### Computed formation energy, elastic constant C44, Young's modulus and elastic constant C13 for a set of crystals of space group P-62m

For each of 12 crystals of space group P-62m, the table gives the formation energy, elastic constant C44, Young's modulus and elastic constant C13 as calculated with PBEsol in VASP 6.6.1.

| crystal | formation energy (eV/atom) | C44 (GPa) | Young's modulus (GPa) | C13 (GPa) |
|---|---|---|---|---|
| Ru2Si | −0.33 | 155.38 | 290.72 | 182.9 |
| Ti3Co3Si2Ge | −0.79 | 122.40 | 259.09 | 147.1 |
| NiRu2 | 0.11 | 116.80 | 358.46 | 194.0 |
| Zr3Al3NiCu2 | −0.54 | 109.51 | 190.39 | 107.2 |
| ZrTiSi | −0.86 | 108.69 | 220.19 | 108.6 |
| Pt2Si | −0.67 | 100.60 | 126.55 | 208.7 |
| Ca3Ag3As2P | −0.81 | 46.51 | 109.35 | 44.6 |
| Pt5Mo | −0.19 | 43.79 | 213.41 | 223.9 |
| Pd5Mo | −0.08 | 40.70 | 179.36 | 155.8 |
| Cu2Si | −0.05 | 16.41 | 101.51 | 99.5 |
| Mg4AsBr3Cl2 | −1.35 | 15.79 | 29.25 | 12.2 |
| ThCs2F6 | −3.61 | 13.51 | 47.68 | 22.1 |

No crystal in the table exceeds Ru2Si in elastic constant C44 (155.38 GPa), and none falls below ThCs2F6 (13.51 GPa). The table shows a broad positive relation between elastic constant C44 and Young's modulus: a higher elastic constant C44 usually accompanies a higher Young's modulus. A deviation: Pt2Si has elastic constant C44 100.60 GPa and Young's modulus 126.55 GPa, while Pt5Mo has elastic constant C44 43.79 GPa and Young's modulus 213.41 GPa. Although the elastic constant C44 of Pt2Si is higher, its Young's modulus is lower. Within the table, the 5 crystals that contain silicon show a mean elastic constant C44 of 100.70 GPa, compared with 55.23 GPa for those that do not.

Such calculations leave open whether all of these crystals can be made. A part of them exists only on paper.